Calculated Poisson's ratio, Debye temperature, estimated Vickers hardness and band gap of crystals of space group Pm

In this experiment the Poisson's ratio, Debye temperature, estimated Vickers hardness and band gap of 12 crystals of space group Pm were computed with PBEsol, and the unnamed code was used for all runs. The table collects the results.

| crystal | Poisson's ratio | elastic Debye temperature (K) | estimated Vickers hardness (GPa) | band gap (eV) |
|---|---|---|---|---|
| Si7SnC8 | 0.19 | 958 | 24.7 | 1.406 |
| GaIn3N4 | 0.31 | 413 | 9.3 | 0.000 |
| Si7Ge | 0.23 | 562 | 9.0 | 0.200 |
| AlGa5As3N3 | 0.29 | 402 | 7.8 | 0.000 |
| AlGa5As3PN2 | 0.28 | 384 | 7.1 | 0.000 |
| Ga6SbAs2P3 | 0.24 | 356 | 6.8 | 0.335 |
| Ga3InAs2P2 | 0.26 | 338 | 6.2 | 0.543 |
| Al4Ga2Sb3P3 | 0.27 | 345 | 5.5 | 0.338 |
| Al4Ga2Sb3AsP2 | 0.26 | 332 | 5.4 | 0.324 |
| Al4Ga2Sb3As2P | 0.26 | 319 | 5.3 | 0.312 |
| GaIn3As2P2 | 0.29 | 278 | 4.7 | 0.000 |
| In2AsP | 0.30 | 261 | 4.3 | 0.000 |

Of all crystals in the table, GaIn3N4 has the highest Poisson's ratio, at 0.31, and Si7SnC8 the lowest, at 0.19. The band gap and the Poisson's ratio move mostly in opposite directions: a larger band gap usually goes with a lower Poisson's ratio. The band gap of Al4Ga2Sb3P3 is larger than that of Si7Ge, 0.338 eV compared with 0.200 eV, and still its Poisson's ratio is higher: 0.27 for Al4Ga2Sb3P3, 0.23 for Si7Ge. A further exception is Ga3InAs2P2: its band gap of 0.543 eV is larger than that of Ga6SbAs2P3 (0.335 eV), yet its Poisson's ratio of 0.26 is higher than that of Ga6SbAs2P3, which is 0.24. Splitting the table into the 3 crystals that contain nitrogen and the rest gives mean Poisson's ratio values of 0.29 and 0.26. Band gaps calculated with PBEsol are usually smaller than measured ones. Not all of the crystals here are known to be makeable. Some exist only on paper, and the calculations do not settle the question.